Below are the mean nearest-neighbour distance and density of 11 crystals that contain tantalum. These were computed, not measured. We used PBE as run in VASP. No calculation was needed for the mean atomic mass. The formula fixed it.

\begin{tabular}{lrrr}
\hline
crystal & mean atomic mass (u) & mean nearest-neighbour distance (Å) & density (g/cm³) \\
\hline
TaNbB2O8 (I-4m2) & 35.3 & 1.577 & 6.46 \\
HfTaSi8C10 (Cm) & 35.2 & 1.913 & 5.15 \\
Li4Ta3NbO12 (R3) & 42.8 & 1.948 & 6.55 \\
Na2TaNbO6 (Cm) & 41.6 & 2.046 & 5.45 \\
K2TaBiO6 (P4/mmm) & 56.4 & 2.205 & 6.59 \\
TaNbN2 (Pc) & 75.5 & 2.221 & 11.45 \\
Zr2TaC3 (P-3m1) & 66.6 & 2.294 & 8.93 \\
ZrTaCoSi2 (I-4m2) & 77.5 & 2.508 & 8.04 \\
TiTa2Co9 (P-3m1) & 78.3 & 2.540 & 11.02 \\
Ta2As3P (C2/m) & 102.9 & 2.585 & 9.60 \\
TaNbSbAs (Pc) & 117.6 & 2.680 & 9.96 \\
\hline
\end{tabular}

Of all the crystals, TaNbN2 reached the highest density: 11.45 g/cm³. HfTaSi8C10 had the lowest density: 5.15 g/cm³. Density and mean atomic mass tended to rise together. A higher density usually came with a higher mean atomic mass. The tendency failed for TaNbN2 and Ta2As3P. TaNbN2 had a higher density (11.45 g/cm³ against 9.60 g/cm³). But its mean atomic mass of 75.5 u was lower than the 102.9 u of Ta2As3P. Why was Ta2As3P less dense than TaNbN2 despite its heavier atoms? Its atoms took up more room, 17.81 Å³ against 10.94 Å³. Density is mean atomic mass divided by volume per atom, so the volume settled it. Among the crystals that contain oxygen, 4 in all, the density averaged 6.26 g/cm³. The remaining crystals averaged 9.16 g/cm³.